# Computed formation energy and mean nearest-neighbour distance for crystals that contain indium

Here we summarize SevenNet-l3i5 calculations in SevenNet of the formation energy and mean nearest-neighbour distance for 15 crystals that contain indium.

```json
[
  {"crystal": "In4Cu", "structure": "I4/mmm", "formation energy (eV/atom)": 0.04, "mean nearest-neighbour distance (Å)": 2.9795},
  {"crystal": "MgZrInRu", "structure": "F-43m", "formation energy (eV/atom)": -0.17, "mean nearest-neighbour distance (Å)": 2.9148},
  {"crystal": "In4SbAs3", "structure": "Cmmm", "formation energy (eV/atom)": -0.03, "mean nearest-neighbour distance (Å)": 2.8756},
  {"crystal": "In2AuPtGe2", "structure": "R-3m", "formation energy (eV/atom)": -0.26, "mean nearest-neighbour distance (Å)": 2.7167},
  {"crystal": "In3SbAs2", "structure": "Cm", "formation energy (eV/atom)": -0.19, "mean nearest-neighbour distance (Å)": 2.7138},
  {"crystal": "Ga4InSb5", "structure": "R3m", "formation energy (eV/atom)": -0.12, "mean nearest-neighbour distance (Å)": 2.7020},
  {"crystal": "AlIn3As4", "structure": "Pmm2", "formation energy (eV/atom)": -0.30, "mean nearest-neighbour distance (Å)": 2.5819},
  {"crystal": "Sc3In2N5", "structure": "C2/m", "formation energy (eV/atom)": -1.03, "mean nearest-neighbour distance (Å)": 2.2826},
  {"crystal": "In3Ag5O4", "structure": "Pm", "formation energy (eV/atom)": -0.33, "mean nearest-neighbour distance (Å)": 2.1404},
  {"crystal": "Sc3AlIn2N6", "structure": "P31m", "formation energy (eV/atom)": -1.04, "mean nearest-neighbour distance (Å)": 2.0338},
  {"crystal": "Zn3Al2GaIn3O12", "structure": "Cm", "formation energy (eV/atom)": -1.91, "mean nearest-neighbour distance (Å)": 1.9731},
  {"crystal": "Al2GaInN4", "structure": "P-42m", "formation energy (eV/atom)": -0.78, "mean nearest-neighbour distance (Å)": 1.9578},
  {"crystal": "AlGa2InO6", "structure": "R3", "formation energy (eV/atom)": -2.02, "mean nearest-neighbour distance (Å)": 1.9487},
  {"crystal": "AlGa2InO6", "structure": "Pm", "formation energy (eV/atom)": -2.00, "mean nearest-neighbour distance (Å)": 1.9051},
  {"crystal": "InCuO2", "structure": "Pna2_1", "formation energy (eV/atom)": -0.94, "mean nearest-neighbour distance (Å)": 1.8903}
]
```

In this table, In4Cu has the largest mean nearest-neighbour distance, at 2.9795 Å, and InCuO2 the smallest, at 1.8903 Å. Crystals with a larger mean nearest-neighbour distance mostly have a higher formation energy as well, though the trend is not strict.

One exception is Zn3Al2GaIn3O12, with a mean nearest-neighbour distance of 1.9731 Å and a formation energy of -1.91 eV/atom, compared with InCuO2, with a mean nearest-neighbour distance of 1.8903 Å and a formation energy of -0.94 eV/atom. Its mean nearest-neighbour distance is larger, but its formation energy is lower. A second exception is In2AuPtGe2 against Ga4InSb5: In2AuPtGe2 has the larger mean nearest-neighbour distance (2.7167 Å against 2.7020 Å), yet its formation energy of -0.26 eV/atom is lower than the -0.12 eV/atom of Ga4InSb5. With almost equal mean nearest-neighbour distance (1.9578 Å for Al2GaInN4, 1.9487 Å for AlGa2InO6 (R3)), these two still differ clearly in formation energy: -0.78 eV/atom against -2.02 eV/atom.